A table of crystals of space group I4/mmm with their band gap and formation energy

For 7 crystals of space group I4/mmm, the band gap and formation energy were calculated with HSE06, using VASP 6.6.1, and are collected in the table that follows. The column of mean atomic masses is derived from the formulas and not from the calculations.

```
crystal    mean atomic mass (u)  band gap (eV)  formation energy (eV/atom)
La2NiO4                   57.22           2.67                      -2.975
Lu2NiO4                   67.52           2.85                      -2.792
MgPb2SeS2                 96.97           1.61                      -0.818
MgSn2SeS2                 67.47           0.84                      -0.691
MgGe2SeS2                 52.11           0.87                      -0.547
TaAl3                     65.47           0.00                      -0.405
Al2Cu                     39.17           0.00                      -0.089
```

On the whole, crystals with a larger band gap have a lower formation energy. The tendency does not hold in every case. Compare Lu2NiO4 and La2NiO4: the former has the larger band gap (2.85 eV against 2.67 eV), but its formation energy is higher (-2.792 eV/atom against -2.975 eV/atom). Consider the series MgGe2SeS2 0.87 eV, MgSn2SeS2 0.84 eV, MgPb2SeS2 1.61 eV. Only one element is exchanged, moving down a group, yet the band gap does not change in one direction.